## Log entry: minimum optical phonon frequency and elastic constant C13 of crystals that contain nitrogen

The numbers in this table are calculated, not measured: minimum optical phonon frequency and elastic constant C13 for 13 crystals that contain nitrogen, from SevenNet-l3i5 runs in SevenNet 0.13.0.

```
crystal	min. optical phonon at Γ (cm⁻¹)	C13 (GPa)
YAl2GaN4 (P-42m)	146.7	128.46
Ti2VCN2 (I4mm)	152.8	161.69
ZrMoN2 (P-6)	71.5	194.29
Sc2BN3 (P-3m1)	-835.7	116.53
Zr5TiN6 (P-3m1)	84.2	179.54
ZrHfTi2N4 (I4/mmm)	142.1	148.45
ZnSiN2 (R-3m)	-57.8	122.23
AlGa2AsN4 (P-42m)	125.1	126.72
TiAlN2 (P-4m2)	249.0	172.02
Ti2GaN (R3m)	104.2	104.42
ZrHfTiN3 (I4mm)	122.1	143.59
Ta3VCN3 (P3m1)	71.8	171.77
Al3Ga2N5 (R3m)	93.6	81.00
```

The elastic constant C13 of ZrMoN2 is highest in the table at 194.29 GPa, while that of Al3Ga2N5 is lowest at 81.00 GPa. Sorting by elastic constant C13 leaves the minimum optical phonon frequency column without any clear trend. Among the crystals, 4 contain gallium. Their mean elastic constant C13 is 110.15 GPa, against 156.68 GPa for the remaining ones. The table gives the phonon frequencies. Keep in mind that a negative number here is an imaginary frequency, which means the structure is unstable in this form. Whether all of these crystals can be made is not something these calculations tell us, and some of them exist only on paper.